The table lists the density and mean nearest-neighbour distance of 11 crystals of three elements, calculated with LDA in SIESTA 5.4.2. The mean atomic mass is fixed by the formula and does not depend on the calculations.

| crystal | density (g/cm³) | mean atomic mass (u) | mean nearest-neighbour distance (Å) |
|---|---|---|---|
| Ta3WC4 (Pmmm) | 15.15 | 96.8 | 2.19 |
| Nb3WC4 (Pm-3m) | 9.93 | 63.8 | 2.20 |
| Ni5AuSn6 (R-3) | 9.62 | 100.2 | 2.52 |
| TaBiC2 (R3m) | 9.35 | 103.5 | 2.11 |
| WSnTe4 (P-6m2) | 8.38 | 135.5 | 2.90 |
| Nb3IrSi4 (Pm) | 8.31 | 72.9 | 2.48 |
| PtSnSe4 (P2_1/m) | 7.74 | 104.9 | 2.58 |
| Al2CuRu (Cmme) | 7.08 | 54.6 | 2.51 |
| TiSn3O8 (I-42m) | 6.81 | 44.3 | 1.98 |
| ZrTi3N4 (C2/m) | 6.14 | 36.4 | 2.09 |
| MgZnO2 (R-3m) | 5.47 | 30.4 | 2.09 |

Of all the entries, WSnTe4 has the largest mean nearest-neighbour distance, at 2.90 Å. The smallest mean nearest-neighbour distance, 1.98 Å, is found for TiSn3O8. The mean atomic mass and the mean nearest-neighbour distance broadly move together: crystals with a higher mean atomic mass generally have a larger mean nearest-neighbour distance. For TaBiC2 and Al2CuRu the order is different: TaBiC2 has the higher mean atomic mass (103.5 u versus 54.6 u), while its mean nearest-neighbour distance (2.11 Å) is smaller than that of Al2CuRu (2.51 Å). With mean atomic mass values of 103.5 u and 104.9 u, TaBiC2 and PtSnSe4 are nearly matched, while their mean nearest-neighbour distance values of 2.11 Å and 2.58 Å are not.